**Results for crystals of space group P2_1/m that contain sulfur: effective electron mass, effective hole mass, formation energy and band gap**

The table lists the effective electron mass, effective hole mass, formation energy and band gap of 7 crystals of space group P2_1/m that contain sulfur, calculated with PBEsol in GPAW.

```
crystal    electron mass (mₑ)  hole mass (mₑ)  formation energy (eV/atom)  band gap (eV)
PbSO3                     0.7           2.663                       −1.34            3.2
Na5InS4                   0.3           0.638                       −1.04            2.0
BaSeS3                    0.4           0.607                       −0.84            0.8
AlBiS3                    0.4           0.500                       −0.73            1.3
TaVS5                     1.5           1.104                       −0.59            0.5
GaBiS3                    0.4           1.701                       −0.50            1.2
AgBi2S3Br                 0.3           0.526                       −0.43            0.6
```

On the whole, a higher formation energy goes with a smaller band gap. The tendency does not hold for AlBiS3 and BaSeS3. Although AlBiS3 has a higher formation energy (−0.73 eV/atom, compared with −0.84 eV/atom), its band gap is larger: 1.3 eV against 0.8 eV. With 3.2 eV, PbSO3 has the largest band gap of all, while the band gap of TaVS5, 0.5 eV, is the smallest in the table.

With PBEsol, calculated band gaps tend to fall below the measured values.